We calculated volume per atom, formation energy and Fermi velocity for 8 crystals that contain lithium with PBE in GPAW, and the results are collected in the table below.

\begin{tabular}{lrrrr}
\hline
crystal & structure & volume per atom (Å³) & formation energy (eV/atom) & mean Fermi velocity (×10⁵ m/s) \\
\hline
LiCu2 & CdI2 type & 12.6 & -0.0192 & 9.31 \\
LiZn2Ru & Heusler & 13.6 & -0.1022 & 5.31 \\
LiAu & R-3m & 16.2 & -0.4127 & 9.98 \\
LiMg2Pd & Heusler & 17.1 & -0.4670 & 8.30 \\
LiZnAl & P4mm & 17.2 & -0.0067 & 9.03 \\
Li2Ag & R3m & 17.6 & -0.1053 & 8.78 \\
Li2InTl & F-43m & 21.4 & -0.2173 & 7.53 \\
NaLiHg & P-6m2 & 23.9 & -0.1855 & 7.00 \\
\hline
\end{tabular}

We could not find any clear link between volume per atom and formation energy in these results. The formation energy is highest for LiZnAl, at -0.0067 eV/atom, and lowest for LiMg2Pd, at -0.4670 eV/atom.